Crystals of three elements: densities of states near the Fermi level

Listed here are 8 crystals of three elements together with their densities of states near the Fermi level. The values were computed with revPBE+D3(BJ) in CP2K. The crystal structures had been relaxed beforehand with a different method, PBEsol. Unlike the other columns, the mean atomic mass was not calculated but derived from the formula.

```
crystal  structure  mean atomic mass (u)  DOS within 0.2 eV of the Fermi level (states/eV per atom)
GaInSb2       R-3m                107.02                                                      0.568
SrPI          I4mm                 81.83                                                      0.175
Si3GeC2      I-4m2                 30.15                                                      0.188
NaAlGa      P4/nmm                 39.90                                                      0.377
NaAlGe      P4/nmm                 40.87                                                      0.141
Lu2HgO4     I4/mmm                 87.79                                                      0.077
NaAlSi      P4/nmm                 26.02                                                      0.119
SrPBr         I4mm                 66.17                                                      0.146
```

The density of states near the Fermi level ranges from 0.077 states/eV per atom for Lu2HgO4 to 0.568 states/eV per atom for GaInSb2. The values of the mean atomic mass and of the density of states near the Fermi level appear unrelated in this table.